We begin with a table of 16 crystals of two elements, giving the density of states near the Fermi level, degree of spin polarisation near the Fermi level and maximum atomic spin moment of each as calculated with PBEsol in the program FLEUR MaX-R8.1. The crystal structures had been relaxed beforehand with PBE.

| crystal | structure | DOS within 0.2 eV of the Fermi level (states/eV per atom) | degree of spin polarisation (%) | max. spin moment of an atom (μB) |
|---|---|---|---|---|
| Co3Ir | P6_3/mmc | 1.3 | 1.5 | 1.5 |
| Fe4Ni | I4/mmm | 0.8 | 20.1 | 2.5 |
| TiS | zinc blende | 1.4 | 41.2 | 0.5 |
| MnFe2 | Fmmm | 1.2 | 48.1 | 2.2 |
| FeSn2 | P4/mmm | 0.8 | 50.1 | 1.7 |
| Ni5Cu3 | I4/mmm | 1.3 | 54.2 | 0.4 |
| CoCu | P3m1 | 0.8 | 55.3 | 1.7 |
| FeAu7 | Im-3m | 0.8 | 55.6 | 3.1 |
| FePb | P2_13 | 1.1 | 55.6 | 2.6 |
| Fe2Co3 | I4/mmm | 0.7 | 59.5 | 2.7 |
| FeCo | Amm2 | 0.9 | 60.8 | 2.7 |
| Fe4Pt | I4/mmm | 0.9 | 61.4 | 2.8 |
| Fe4Pd | I4/mmm | 1.0 | 63.0 | 2.9 |
| NiPd | P3m1 | 1.7 | 73.2 | 0.9 |
| NiPd | R-3m | 1.7 | 77.5 | 0.8 |
| MnO | wurtzite | 0.1 | 82.3 | 4.4 |

Crystals with a larger maximum atomic spin moment tend, on the whole, to have a lower density of states near the Fermi level. This does not hold for every pair. Although the maximum atomic spin moment of Fe4Pd (2.9 μB) is larger than that of Fe4Ni (2.5 μB), the density of states near the Fermi level of Fe4Pd is higher: 1.0 states/eV per atom against 0.8 states/eV per atom. The series Fe4Ni 2.5 μB, Fe4Pd 2.9 μB, Fe4Pt 2.8 μB shows no steady trend in the maximum atomic spin moment as one element is replaced by the next one down its group.